### Maximum shift of a host atom and outward shift of the neighbours of point defects in crystals that contain manganese

The table below lists maximum shift of a host atom and outward shift of the neighbours for 11 point defects in crystals that contain manganese, calculated with r2SCAN+rVV10 in the unnamed code.

```
crystal   crystal structure                                      defect  max. shift of a host atom (Å)  mean outward shift of neighbours (Å)
TiMnSe3                  Cm                Ti vacancy, cell of 29 atoms                          0.564                                  0.05
Mn2O3                  Ia-3  Mn vacancy (site 1 of 2), cell of 39 atoms                          0.371                                  0.32
MnNiHO3              Cmc2_1                Mn vacancy, cell of 23 atoms                          0.324                                  0.13
MnF2               P4_2/mnm                Mn vacancy, cell of 23 atoms                          0.291                                  0.22
Y2Mn2O7               Fd-3m                 Y vacancy, cell of 43 atoms                          0.247                                 −0.10
MgMnTeO6               P312                 O vacancy, cell of 26 atoms                          0.246                                  0.05
Mn2Ga2S5              P-3m1   S vacancy (6-fold site), cell of 35 atoms                          0.097                                  0.02
MnZnNi6              P4/mmm  Ni vacancy (site 2 of 2), cell of 31 atoms                          0.079                                 −0.02
Na6MnCl8              Fm-3m  Cl vacancy (5-fold site), cell of 29 atoms                          0.072                                 −0.02
MnO                    R-3m                 O vacancy, cell of 27 atoms                          0.069                                 −0.07
MnNiF6                  R-3         Mn-on-Ni antisite, cell of 32 atoms                          0.034                                  0.00
```

On the whole, the outward shift of the neighbours rises with the maximum shift of a host atom: where the maximum shift of a host atom is larger, the outward shift of the neighbours is mostly larger too. The tendency does not hold for the Y vacancy in Y2Mn2O7 and the Mn-on-Ni antisite in MnNiF6. Although the Y vacancy in Y2Mn2O7 has the larger maximum shift of a host atom, 0.247 Å compared with 0.034 Å, its outward shift of the neighbours of −0.10 Å is smaller than the 0.00 Å of the Mn-on-Ni antisite in MnNiF6. The maximum shift of a host atom is largest for the Ti vacancy in TiMnSe3, with 0.564 Å, and smallest for the Mn-on-Ni antisite in MnNiF6, with 0.034 Å.